The table below lists the change in volume per atom, density of states near the Fermi level and maximum atomic spin moment of 6 point defects in crystals that contain tantalum, all calculated with PBEsol in VASP.

```
crystal    crystal structure                      defect  change in volume (%)  DOS within 0.4 eV of the Fermi level (states/eV per atom)  max. spin moment of an atom (μB)
Ba2TaFeO6             P4/mmm                     8.33% N                -2.167                                                        0.2                               3.6
TaNbAlCo               F-43m  Mn-doped, cell of 32 atoms                -1.831                                                        1.2                               0.8
Ta2NbC3                P-3m1  Mn-doped, cell of 24 atoms                -1.442                                                        0.4                               2.0
TiTaCoRu                P4mm                    12.5% Ni                -0.201                                                        0.9                               0.9
TaCo2               P6_3/mmc                    12.5% Fe                 0.253                                                        1.3                               1.0
TiTa2Co9                P3m1                     3.7% Ru                 0.450                                                        1.4                               1.3
```

Crystals with a higher density of states near the Fermi level tend to have a larger change in volume per atom as well, though there are exceptions. Exceptions exist. For Mn-doped TaNbAlCo, the density of states near the Fermi level is 1.2 states/eV per atom and the change in volume per atom -1.831 %, for Mn-doped Ta2NbC3 they are 0.4 states/eV per atom and -1.442 %, so the density of states near the Fermi level of Mn-doped TaNbAlCo is higher while its change in volume per atom is smaller. The table spans change in volume per atom values from -2.167 % for Ba2TaFeO6 with 8.33% N up to 0.450 % for TiTa2Co9 with 3.7% Ru.